# Crystals of space group P-62m: density and mean nearest-neighbour distance

This table lists the density and mean nearest-neighbour distance of 10 crystals of space group P-62m, which I calculated with r2SCAN in VASP 6.6.1. Unlike the other columns, the mean atomic mass needs no calculation beyond the formula.

| crystal | density (g/cm³) | mean atomic mass (u) | mean nearest-neighbour distance (Å) |
|---|---|---|---|
| Y3CoO6 | 4.164 | 42 | 2.0431 |
| Na2V3TeS6 | 3.808 | 43 | 2.4472 |
| Nb2MoN3 | 8.440 | 54 | 2.1887 |
| Nb2RuN3 | 8.536 | 55 | 2.1954 |
| CoRhAs | 9.435 | 79 | 2.4151 |
| NiPdGe | 9.730 | 79 | 2.4824 |
| VWSi | 10.357 | 88 | 2.5009 |
| TiReGe | 11.311 | 102 | 2.5508 |
| HfTiTe2 | 8.893 | 120 | 2.8417 |
| PbBi5 | 11.117 | 209 | 3.4901 |

- The mean nearest-neighbour distance is largest for PbBi5, at 3.4901 Å, and smallest for Y3CoO6, at 2.0431 Å.
- On the whole, a higher mean atomic mass goes with a larger mean nearest-neighbour distance in this table.
- Nb2RuN3 has a higher mean atomic mass than Na2V3TeS6 (55 u against 43 u), yet its mean nearest-neighbour distance is smaller (2.1954 Å against 2.4472 Å).